Below are the effective electron mass, effective hole mass, mean nearest-neighbour distance and minimum direct gap of 10 crystals of space group P3m1, as calculated using TPSS in VASP.

| crystal | electron mass (mₑ) | hole mass (mₑ) | mean nearest-neighbour distance (Å) | minimum direct gap (eV) |
|---|---|---|---|---|
| ZrSiC2 | 0.3 | 0.4 | 1.96 | 0.868 |
| Ga5InN6 | 0.1 | 0.5 | 1.97 | 0.637 |
| Al3As2P | 0.3 | 0.3 | 2.42 | 2.383 |
| Mg2HgSeS2 | 0.1 | 0.3 | 2.52 | 0.787 |
| Al2InAsP2 | 0.3 | 0.3 | 2.43 | 1.750 |
| Al2Ga3InAs6 | 0.1 | 0.1 | 2.49 | 0.342 |
| GaBPN | 0.2 | 0.4 | 1.78 | 0.489 |
| MgPb2Se2S | 0.2 | 0.2 | 2.89 | 0.780 |
| Ga3InN4 | 0.1 | 0.3 | 1.98 | 0.516 |
| YScGaN3 | 0.4 | 0.6 | 2.26 | 1.842 |

Of the crystals listed, MgPb2Se2S has the largest mean nearest-neighbour distance (2.89 Å) and GaBPN the smallest (1.78 Å). Broadly, effective hole mass and mean nearest-neighbour distance move in opposite directions: where the effective hole mass is larger, the mean nearest-neighbour distance is usually smaller. Compare YScGaN3 with ZrSiC2: effective hole mass 0.6 mₑ against 0.4 mₑ, mean nearest-neighbour distance 2.26 Å against 1.96 Å. Here the larger effective hole mass comes with a larger mean nearest-neighbour distance, contrary to the tendency. Calculations of this kind do not show whether all of these crystals can be made, and some exist only on paper.